### Crystals that contain tungsten: calculated densities of states near the Fermi level

I ran WC calculations in FLEUR for 13 crystals that contain tungsten, and the table below gives the densities of states near the Fermi level that came out of them. I should add that the structures used here had already been relaxed with PBEsol. The mean atomic mass is listed only for reference, since it follows from the formula rather than from the calculations.

| crystal | DOS within 0.2 eV of the Fermi level (states/eV per atom) | mean atomic mass (u) |
|---|---|---|
| WMoO4 (Cmmm) | 0.289 | 57.3 |
| TiWSi4 (Amm2) | 0.527 | 57.3 |
| Ni4W (I4/m) | 0.904 | 83.7 |
| Co4WMo (F-43m) | 1.702 | 85.9 |
| Co3Cu3W2 (Amm2) | 0.875 | 91.9 |
| WMoN (Imma) | 0.501 | 97.9 |
| AlW (Cmcm) | 0.620 | 105.4 |
| Zr2Cr2ReW (C2/m) | 0.597 | 109.4 |
| NiW (P4/mmm) | 0.912 | 121.3 |
| W2C (CdI2 type) | 0.467 | 126.6 |
| Ta3W4 (I4mm) | 0.753 | 182.6 |
| TaW4 (Fmmm) | 0.396 | 183.3 |
| Re2W (Fmmm) | 0.934 | 185.4 |

In this set of crystals, knowing the mean atomic mass tells you little about the density of states near the Fermi level. The highest density of states near the Fermi level belongs to Co4WMo and the lowest density of states near the Fermi level belongs to WMoO4, with values of 1.702 states/eV per atom and 0.289 states/eV per atom.